### Lattice parameter a and minimum direct gap of crystals of space group P4mm that contain oxygen: calculated values

In the table, calculated values of the lattice parameter a and minimum direct gap are given for 8 crystals of space group P4mm that contain oxygen. The calculations were performed with SIESTA 5.4.2 at the WC level. The mean atomic mass is not a result of the calculations but follows directly from the chemical formula.

| crystal | a (Å) | minimum direct gap (eV) | mean atomic mass (u) |
|---|---|---|---|
| SnPbO3 | 4.09 | 1.61 | 74.78 |
| PbZrO3 | 4.12 | 2.53 | 69.28 |
| Ba2ZrTiO6 | 5.75 | 2.38 | 50.97 |
| SrTi2PbO6 | 3.91 | 2.34 | 48.65 |
| BaTiO3 | 3.97 | 2.15 | 46.64 |
| BaSrTi2O6 | 3.94 | 2.19 | 41.67 |
| KNbO3 | 3.98 | 2.30 | 36.00 |
| SrCaTi2O6 | 3.87 | 2.38 | 31.94 |

The lattice parameter a and the minimum direct gap appear to be unrelated within this set. Although SnPbO3 and PbZrO3 have almost equal lattice parameters a (4.09 Å and 4.12 Å), a clear difference in the minimum direct gap is found, with 1.61 eV against 2.53 eV.